**Band gap and mean nearest-neighbour distance of crystals of space group P-1**

The table below lists 12 crystals of space group P-1 with their band gap and mean nearest-neighbour distance, all of them calculated with PBEsol in GPAW.

| crystal | band gap (eV) | mean nearest-neighbour distance (Å) |
|---|---|---|
| SiGe2SnO8 | 1.8 | 1.85 |
| Hf2SiSnO8 | 3.0 | 1.91 |
| Na4SiO4 | 3.3 | 1.95 |
| Mg2ZnNiF8 | 1.6 | 2.00 |
| Mg4Zn2CoNiF16 | 0.5 | 2.00 |
| TaV3B4 | 0.0 | 2.02 |
| Rb4SiO4 | 2.7 | 2.14 |
| MnP4 | 0.4 | 2.20 |
| Cd3AuP6 | 0.0 | 2.35 |
| WSe3 | 0.0 | 2.40 |
| AlCu | 0.0 | 2.45 |
| Li9Al4 | 0.0 | 2.70 |

Of all the crystals here, the mean nearest-neighbour distance is largest for Li9Al4 (2.70 Å) and smallest for SiGe2SnO8 (1.85 Å). If you sort by mean nearest-neighbour distance, the band gaps tend to drop as you go, so a larger mean nearest-neighbour distance mostly goes with a smaller band gap. The tendency does not hold for every pair. Rb4SiO4 has the larger mean nearest-neighbour distance (2.14 Å against 2.00 Å for Mg4Zn2CoNiF16), yet its band gap of 2.7 eV is larger than that of Mg4Zn2CoNiF16, at 0.5 eV. Keep in mind that PBEsol usually gives band gaps smaller than those measured.